## Fermi velocity and density of states near the Fermi level for crystals that contain nickel

For 9 crystals that contain nickel I ran PBE calculations in Elk. The table shows the resulting Fermi velocity and density of states near the Fermi level. The mean atomic mass isn't a calculated result. It follows directly from the formula.

```json
[
  {"crystal": "LiAl2Ni (Heusler)", "mean Fermi velocity (×10⁵ m/s)": 9.2, "mean atomic mass (u)": 29.90, "DOS within 0.2 eV of the Fermi level (states/eV per atom)": 0.252},
  {"crystal": "NiSi2 (fluorite)", "mean Fermi velocity (×10⁵ m/s)": 6.8, "mean atomic mass (u)": 38.29, "DOS within 0.2 eV of the Fermi level (states/eV per atom)": 0.303},
  {"crystal": "NiSi (CsCl type)", "mean Fermi velocity (×10⁵ m/s)": 6.9, "mean atomic mass (u)": 43.39, "DOS within 0.2 eV of the Fermi level (states/eV per atom)": 0.320},
  {"crystal": "NiCu3 (Fm-3m)", "mean Fermi velocity (×10⁵ m/s)": 5.6, "mean atomic mass (u)": 62.33, "DOS within 0.2 eV of the Fermi level (states/eV per atom)": 0.440},
  {"crystal": "ZnNiSe2 (R-3m)", "mean Fermi velocity (×10⁵ m/s)": 4.9, "mean atomic mass (u)": 70.50, "DOS within 0.2 eV of the Fermi level (states/eV per atom)": 0.633},
  {"crystal": "Ni2W (I4/mmm)", "mean Fermi velocity (×10⁵ m/s)": 1.8, "mean atomic mass (u)": 100.41, "DOS within 0.2 eV of the Fermi level (states/eV per atom)": 0.635},
  {"crystal": "VNi2 (I4/mmm)", "mean Fermi velocity (×10⁵ m/s)": 2.4, "mean atomic mass (u)": 56.11, "DOS within 0.2 eV of the Fermi level (states/eV per atom)": 0.753},
  {"crystal": "NiW3 (Cu3Au type)", "mean Fermi velocity (×10⁵ m/s)": 5.2, "mean atomic mass (u)": 152.55, "DOS within 0.2 eV of the Fermi level (states/eV per atom)": 0.800},
  {"crystal": "Fe2Ni (CdI2 type)", "mean Fermi velocity (×10⁵ m/s)": 3.0, "mean atomic mass (u)": 56.79, "DOS within 0.2 eV of the Fermi level (states/eV per atom)": 0.965}
]
```

The density of states near the Fermi level ranges from 0.252 states/eV per atom for LiAl2Ni up to 0.965 states/eV per atom for Fe2Ni. I see a tendency for a higher Fermi velocity to come with a lower density of states near the Fermi level, with a few entries that don't follow it. I'd point to NiW3 and Ni2W as one exception. The Fermi velocity is 5.2 ×10⁵ m/s for NiW3 and 1.8 ×10⁵ m/s for Ni2W, while the density of states near the Fermi level is 0.800 states/eV per atom for NiW3 and 0.635 states/eV per atom for Ni2W, so the density of states near the Fermi level of NiW3 is higher despite its higher Fermi velocity.